Table of maximum atomic spin moment and defect formation energy for point defects in crystals that contain silicon

For 7 point defects in crystals that contain silicon, maximum atomic spin moment and defect formation energy were computed with PBE, using VASP 6.6.1, and are collected below.

```
crystal	crystal structure	defect	max. spin moment of an atom (μB)	defect formation energy (eV)
SiO2	C2	Si vacancy (site 2 of 3), cell of 23 atoms	0.691	7.59
ZrSiO4	I4_1/a	Zr vacancy, cell of 23 atoms	0.465	16.34
SiC7	P-42m	Si vacancy, +0.8% biaxial strain in the (001) plane, cell of 31 atoms	0.263	7.83
Mg2SiGeN4	Pc	Mg-on-Ge antisite, cell of 32 atoms	0.248	2.94
Ni6SiGe	P4/mmm	Ge vacancy, cell of 31 atoms	0.179	3.00
Ni3W2Si	P6_3/mmc	Ni vacancy, cell of 35 atoms	0.104	1.79
SiGe2	P3m1	Ge vacancy (site 8 of 8), cell of 35 atoms	0.017	2.16
```

On the whole, defect formation energy and maximum atomic spin moment rise together. Where the defect formation energy is higher, the maximum atomic spin moment is mostly larger too. Compared with the Si vacancy in SiO2, the Zr vacancy in ZrSiO4 has a higher defect formation energy, 16.34 eV against 7.59 eV, and nevertheless a smaller maximum atomic spin moment, 0.465 μB against 0.691 μB. For the defect energies, atoms are exchanged with the pure elements and the defects are neutral.